# Tabulated density and volume per atom of crystals of three elements

Listed below are 19 crystals of three elements together with their density and volume per atom. These values were obtained from PBE calculations in CP2K.

```
crystal,structure,density (g/cm³),volume per atom (Å³)
NaLi2F3,Immm,2.55,10.204
WMoC2,P-6m2,12.05,10.466
Hf3MoN4,Cmmm,12.73,11.205
NaRhO2,R-3m,5.81,11.284
TiVO4,Cm,3.79,11.879
AlCo2Si2,P-3m1,5.42,12.328
V2CdO6,C2/m,3.87,14.793
Ca3ZnF8,Cmmm,3.02,15.485
Ga2PN,R3m,4.69,16.307
RbAsF6,R-3,3.32,17.143
HfSeO,half-Heusler,8.66,17.479
In8P3N5,P3m1,5.67,19.806
Nb3Ge4Sn,Pmm2,6.77,21.104
Ca3AsN,Pnma,3.20,21.729
Y2ZnCu,Heusler,5.74,22.189
Si5GeSn2,Cm,3.83,24.388
MgHgS2,R3m,4.73,25.351
Ga2TeS2,I4_1md,4.08,26.980
SrPtSb3,I4mm,7.58,28.389
```

The volume per atom ranges from 10.204 Å³ for NaLi2F3 to 28.389 Å³ for SrPtSb3. The values of density do not follow those of volume per atom in any recognizable pattern here. Density follows directly from two quantities: the mean atomic mass and the volume per atom, the former divided by the latter. With u and Å³ as units, the factor 1.6605 gives g/cm³.